The following table reports the lattice parameter a, formation energy and density of 7 crystals of the CsCl type that contain niobium. All values were computed at the PET-OMat-S level with UPET 0.3.1.

| crystal | a (Å) | formation energy (eV/atom) | density (g/cm³) |
|---|---|---|---|
| LiNb | 3.13 | 0.6120 | 5.4 |
| YNb | 3.63 | 0.5282 | 6.3 |
| TiNb | 3.27 | 0.0711 | 6.7 |
| NbCu | 3.13 | 0.2032 | 8.5 |
| NbMo | 3.23 | −0.0937 | 9.3 |
| NbRu | 3.18 | −0.1436 | 10.0 |
| HfNb | 3.42 | 0.1290 | 11.3 |

In general, a higher formation energy is accompanied by a lower density. One departure from the trend involves HfNb and NbMo: HfNb has the higher formation energy of the two (0.1290 eV/atom versus −0.0937 eV/atom) but the higher density (11.3 g/cm³ versus 9.3 g/cm³). The formation energy is highest for LiNb (0.6120 eV/atom) and lowest for NbRu (−0.1436 eV/atom).